Here are 6 crystals of space group P4/mmm that contain silver, each with its minimum optical phonon frequency, maximum zone-centre phonon frequency without LO shift and lattice parameter a as calculated with LDA in SIESTA 5.4.2.

```
crystal,min. optical phonon at Γ (cm⁻¹),"max. phonon at Γ, no LO shift (cm⁻¹)",a (Å)
AgAu,117,192,2.8348
ZnAg,182,190,3.1033
NiCu2Ag,135,268,3.6767
NiAgIr2,114,251,3.7156
TlAgI2,-37,115,3.8192
SrAgO2,90,596,4.1459
```

On the whole, the lattice parameter a drops as the minimum optical phonon frequency rises, though not in every case. ZnAg and AgAu go against this. ZnAg has the higher minimum optical phonon frequency (182 cm⁻¹ against 117 cm⁻¹), yet its lattice parameter a is larger (3.1033 Å against 2.8348 Å).

Read any negative entry as an imaginary frequency. A mode like that tells us this form of the structure is not stable.